For 9 aluminium vacancies in crystals that contain iridium, the outward shift of the neighbours, maximum shift of a host atom and density of states near the Fermi level were calculated with PBEsol using VASP, and the results are collected in the following table.

| crystal | crystal structure | defect | mean outward shift of neighbours (Å) | max. shift of a host atom (Å) | DOS within 0.4 eV of the Fermi level (states/eV per atom) |
|---|---|---|---|---|---|
| Al9CuAgIr | P4mm | Al vacancy (next to 8 Al and 4 Ir), cell of 23 atoms | -0.094 | 0.155 | 0.321 |
| Al3NiPtIr | P4mm | Al vacancy (next to 6 Al, 4 Ir and 4 Ni), cell of 23 atoms | -0.019 | 0.103 | 0.385 |
| Al6Ni2IrRu3 | P4mm | Al vacancy (next to 6 Al, 2 Ir, 2 Ni and 4 Ru), cell of 23 atoms | -0.029 | 0.086 | 0.523 |
| Al5Cu4Ir | P4/m | Al vacancy (8-fold site), cell of 29 atoms | -0.216 | 0.221 | 0.272 |
| Al4CoIr | P4/mmm | Al vacancy, cell of 23 atoms | -0.059 | 0.201 | 0.386 |
| Al2RhIr | P4/mmm | Al vacancy, cell of 31 atoms | 0.011 | 0.068 | 0.167 |
| Al3Cu2Ir | Cmmm | Al vacancy (8-fold site), cell of 23 atoms | -0.106 | 0.239 | 0.246 |
| AlCuIr | Pmmm | Al vacancy, cell of 23 atoms | -0.031 | 0.081 | 0.428 |
| Al4Co2NiIr | Pmm2 | Al vacancy (next to 2 Co, 4 Ir and 2 Ni), cell of 31 atoms | -0.024 | 0.047 | 0.456 |

In general, the outward shift of the neighbours is smaller where the maximum shift of a host atom is larger, with some exceptions. A case that does not fit is that of the Al vacancy in Al3NiPtIr and the Al vacancy in AlCuIr. The maximum shift of a host atom is 0.103 Å for the Al vacancy in Al3NiPtIr and 0.081 Å for the Al vacancy in AlCuIr, and the outward shift of the neighbours is -0.019 Å and -0.031 Å, so the crystal with the larger maximum shift of a host atom here has the larger outward shift of the neighbours. The maximum shift of a host atom ranges from 0.047 Å for the Al vacancy in Al4Co2NiIr to 0.239 Å for the Al vacancy in Al3Cu2Ir. The 3 crystals that contain nickel have a mean maximum shift of a host atom of 0.079 Å, compared with 0.161 Å for the others.